**Crystals of four elements compared by mean nearest-neighbour distance, minimum optical phonon frequency, elastic constant C33 and elastic constant C11**

For 15 crystals of four elements, the table gives the mean nearest-neighbour distance, minimum optical phonon frequency, elastic constant C33 and elastic constant C11 as calculated with PBEsol in the unnamed code.

| crystal | mean nearest-neighbour distance (Å) | min. optical phonon at Γ (cm⁻¹) | C33 (GPa) | C11 (GPa) |
|---|---|---|---|---|
| LiMg2GaS4 (I-42m) | 2.343 | 114 | 64.94 | 67 |
| GaCuC2O6 (R-3) | 1.454 | 94 | 119.96 | 232 |
| ZrHf2TaN4 (I-4m2) | 2.231 | 111 | 666.22 | 666 |
| MgZn2Cd3O6 (P31m) | 2.016 | 69 | 195.63 | 141 |
| La4FeRu3Si4 (I-42m) | 2.594 | 86 | 80.68 | 232 |
| Zn4CdSe2S3 (R3m) | 2.358 | 34 | 127.61 | 106 |
| AlInCdO4 (R3m) | 1.995 | 69 | 288.78 | 216 |
| Al2In4Sb5P (P3m1) | 2.668 | 24 | 99.01 | 81 |
| AlGa2AsP2 (P3m1) | 2.372 | 63 | 161.99 | 152 |
| ZnAlPSe (R3m) | 2.364 | 76 | 143.07 | 133 |
| Si2Ge2SnC (P3m1) | 2.189 | 65 | 203.47 | 173 |
| Y2Sc5GaN8 (P4/mmm) | 2.213 | -143 | 389.52 | 363 |
| Zn3CdSe2S2 (P3m1) | 2.381 | 37 | 122.81 | 102 |
| HfWMoC3 (P3m1) | 2.189 | 73 | 502.28 | 563 |
| Li2WPbO6 (P4/m) | 2.017 | -257 | 397.18 | 190 |

The elastic constant C33 ranges from 64.94 GPa for LiMg2GaS4 to 666.22 GPa for ZrHf2TaN4. On the whole, the crystals with the higher elastic constant C33 also have the higher elastic constant C11. MgZn2Cd3O6 and La4FeRu3Si4 break the tendency. The elastic constant C33 is higher for MgZn2Cd3O6 (195.63 GPa, against 80.68 GPa), while the elastic constant C11 is lower for MgZn2Cd3O6 (141 GPa, against 232 GPa). We find a further counterexample in AlGa2AsP2 and GaCuC2O6. The elastic constant C33 of AlGa2AsP2 is higher (161.99 GPa compared with 119.96 GPa), but the elastic constant C11 of AlGa2AsP2 is lower than that of GaCuC2O6, at 152 GPa against 232 GPa. If we take the 3 crystals that contain sulfur, their elastic constant C33 averages 105.12 GPa. The rest average 270.65 GPa.

A negative value in this phonon table stands for an imaginary frequency, and an imaginary frequency means the structure is not stable in this form.